# Linear thermal expansion coefficient at 300 K, Young's modulus, heat capacity at 300 K and Grüneisen parameter in a set of crystals that contain niobium

The linear thermal expansion coefficient at 300 K, Young's modulus, heat capacity at 300 K and Grüneisen parameter tabulated here were calculated for 8 crystals that contain niobium. The calculations used PET-OMAD-S and were run in UPET.

```json
[
  {"crystal": "Ti3NbH8", "structure": "Pm-3m", "linear thermal expansion at 300 K (×10⁻⁶/K)": 3.18, "Young's modulus (GPa)": 26.11, "isobaric heat capacity at 300 K (J/(K·mol of atoms))": 9.39, "Grüneisen parameter at 300 K": 0.6},
  {"crystal": "TiTaNb2", "structure": "Heusler", "linear thermal expansion at 300 K (×10⁻⁶/K)": 8.92, "Young's modulus (GPa)": 54.81, "isobaric heat capacity at 300 K (J/(K·mol of atoms))": 24.36, "Grüneisen parameter at 300 K": 1.6},
  {"crystal": "Nb2Mo", "structure": "I4/mmm", "linear thermal expansion at 300 K (×10⁻⁶/K)": 6.17, "Young's modulus (GPa)": 146.01, "isobaric heat capacity at 300 K (J/(K·mol of atoms))": 23.71, "Grüneisen parameter at 300 K": 1.4},
  {"crystal": "NbP2", "structure": "C2/m", "linear thermal expansion at 300 K (×10⁻⁶/K)": 5.18, "Young's modulus (GPa)": 221.80, "isobaric heat capacity at 300 K (J/(K·mol of atoms))": 21.78, "Grüneisen parameter at 300 K": 1.0},
  {"crystal": "Ba2NbAlO6", "structure": "Fm-3m", "linear thermal expansion at 300 K (×10⁻⁶/K)": 9.17, "Young's modulus (GPa)": 241.61, "isobaric heat capacity at 300 K (J/(K·mol of atoms))": 20.28, "Grüneisen parameter at 300 K": 1.7},
  {"crystal": "NbW3", "structure": "P4/mmm", "linear thermal expansion at 300 K (×10⁻⁶/K)": 5.10, "Young's modulus (GPa)": 260.51, "isobaric heat capacity at 300 K (J/(K·mol of atoms))": 23.80, "Grüneisen parameter at 300 K": 1.6},
  {"crystal": "ZrNb3C4", "structure": "Pm-3m", "linear thermal expansion at 300 K (×10⁻⁶/K)": 6.54, "Young's modulus (GPa)": 378.35, "isobaric heat capacity at 300 K (J/(K·mol of atoms))": 18.90, "Grüneisen parameter at 300 K": 1.9},
  {"crystal": "TaNbIr6", "structure": "Fm-3m", "linear thermal expansion at 300 K (×10⁻⁶/K)": 6.03, "Young's modulus (GPa)": 491.10, "isobaric heat capacity at 300 K (J/(K·mol of atoms))": 24.11, "Grüneisen parameter at 300 K": 2.1}
]
```

On balance, a larger Grüneisen parameter goes with a higher Young's modulus in this set. TiTaNb2 and NbP2 illustrate an exception: the Grüneisen parameter of TiTaNb2 (1.6) is larger than that of NbP2 (1.0), but the Young's modulus of TiTaNb2 (54.81 GPa) is lower than that of NbP2 (221.80 GPa). At 491.10 GPa, the Young's modulus of TaNbIr6 exceeds that of every other entry, and at 26.11 GPa, the Young's modulus of Ti3NbH8 is below all the rest.